# Bulk modulus, effective electron mass, elastic constant C33 and band gap of crystals that contain oxygen

Below are 9 crystals that contain oxygen with their bulk modulus, effective electron mass, elastic constant C33 and band gap, calculated with LDA using SIESTA.

\begin{tabular}{lrrrrr}
\hline
crystal & structure & bulk modulus (GPa) & electron mass (mₑ) & C33 (GPa) & band gap (eV) \\
\hline
In2O3 & R-3c & 175 & 0.151 & 210 & 1.1 \\
ZnSnO3 & R32 & 187 & 0.190 & 254 & 1.1 \\
InSb2BrO4 & P4/mmm & 91 & 0.223 & 99 & 0.7 \\
BSbO4 & I4\_1/amd & 224 & 0.260 & 575 & 1.1 \\
LiBiO3 & R3c & 96 & 0.498 & 156 & 0.7 \\
NaBiO3 & R3c & 103 & 0.514 & 141 & 0.5 \\
Li2TaNbO6 & R-3 & 160 & 0.600 & 299 & 2.8 \\
LiTaNbAgO6 & R3 & 152 & 1.063 & 255 & 1.9 \\
ScNbSiGeO8 & I-4m2 & 228 & 2.086 & 472 & 3.1 \\
\hline
\end{tabular}

Of all entries, BSbO4 has the highest elastic constant C33 (575 GPa) and InSb2BrO4 the lowest elastic constant C33 (99 GPa). There is a clear tendency here. Where the elastic constant C33 is higher, the bulk modulus is usually higher too. Li2TaNbO6 and ZnSnO3 go against this. Li2TaNbO6 has the higher elastic constant C33 (299 GPa against 254 GPa), yet its bulk modulus is lower (160 GPa against 187 GPa). LiTaNbAgO6 and In2O3 break the pattern too. With 255 GPa, LiTaNbAgO6 has the higher elastic constant C33 of the two, while In2O3 has 210 GPa. Even so, LiTaNbAgO6 has the lower bulk modulus: 152 GPa, compared with 175 GPa for In2O3.